# Point defects in crystals that contain molybdenum: maximum shift of a host atom and defect formation energy

In this section we look at 8 point defects in crystals that contain molybdenum, whose maximum shift of a host atom and defect formation energy were calculated with PBE+D3(BJ) in VASP and are given in the table below.

| crystal | crystal structure | defect | max. shift of a host atom (Å) | defect formation energy (eV) |
|---|---|---|---|---|
| WMoSe2S2 | P-6m2 | Se interstitial, cell of 25 atoms | 0.975 | 3.7 |
| TiMoTeS3 | P3m1 | Te-on-Mo antisite, cell of 24 atoms | 0.292 | 4.2 |
| TiMoSeS3 | P3m1 | Se-on-Mo antisite, cell of 24 atoms | 0.136 | 5.5 |
| NbMo2Se3S3 | P3m1 | S-on-Mo antisite (site 1 of 2), cell of 36 atoms | 0.125 | 5.4 |
| MoSeS | P3m1 | S vacancy (site 4 of 4), cell of 35 atoms | 0.087 | 3.4 |
| MoS2 | P6_3/mmc | Mo vacancy, +2.4% biaxial strain in the (0001) plane, cell of 23 atoms | 0.048 | 6.8 |
| NbW2MoS8 | P3m1 | Nb-on-W antisite (site 1 of 2), cell of 36 atoms | 0.038 | -0.7 |
| WMoS4 | P-6m2 | Mo vacancy, cell of 23 atoms | 0.029 | 6.9 |

The defect formation energy is highest for the Mo vacancy in WMoS4, where it reaches 6.9 eV, and lowest for the Nb-on-W antisite in NbW2MoS8, where it comes to -0.7 eV. Setting the maximum shift of a host atom beside the defect formation energy, we see no recognizable trend in the values of this table. The defect energies are for neutral defects, with atoms exchanged with the pure elements.